Calculated mean nearest-neighbour distance and density of states near the Fermi level for films that contain titanium

This entry records mean nearest-neighbour distance and density of states near the Fermi level for 13 films that contain titanium. None of the values are measured: each comes from a PBE calculation in SIESTA 5.4.2.

| crystal | crystal structure | film | mean nearest-neighbour distance (Å) | DOS within 0.2 eV of the Fermi level (states/eV per atom) |
|---|---|---|---|---|
| TiTa(0001) | – | 9 Å, Ta at the surface | 2.877 | 1.78 |
| Ti2ZnSn(110) | Pmmm | 4.7 Å | 2.756 | 1.34 |
| TiSi(001) | Pnma | 7.5 Å | 2.468 | 1.05 |
| TiAg(0001) | – | 9 Å, Ag at the surface | 2.825 | 1.03 |
| TiCu(001) | P4/nmm | 17.8 Å | 2.593 | 0.96 |
| TiRu(110) | – | 9 Å, Ti at the surface | 2.609 | 0.73 |
| HfTiN(100) | Cmmm | 13.9 Å | 2.134 | 0.63 |
| Ti2SiGe3(100) | C2 | 8.6 Å | 2.588 | 0.56 |
| Ti2PdPtSi4(010) | – | 13 Å, Pd at the surface | 2.511 | 0.50 |
| TiAl2(010) | – | 12 Å, Al at the surface | 2.728 | 0.48 |
| TiNbO4(100) | Cmmm | 13.2 Å | 1.926 | 0.47 |
| TiN(001) | rock salt | 10.6 Å | 2.085 | 0.44 |
| Zr2TiN3(001) | I4/mmm | 13.5 Å | 2.180 | 0.36 |

The density of states near the Fermi level is highest for TiTa(0001) (1.78 states/eV per atom) and lowest for Zr2TiN3(001) (0.36 states/eV per atom). By and large, the density of states near the Fermi level rises with the mean nearest-neighbour distance. Crystals whose mean nearest-neighbour distance is larger tend to have a density of states near the Fermi level that is higher. Compare TiAl2(010) and TiSi(001). Although TiAl2(010) has the larger mean nearest-neighbour distance (2.728 Å, with 2.468 Å for TiSi(001)), its density of states near the Fermi level is lower, at 0.48 states/eV per atom against 1.05 states/eV per atom.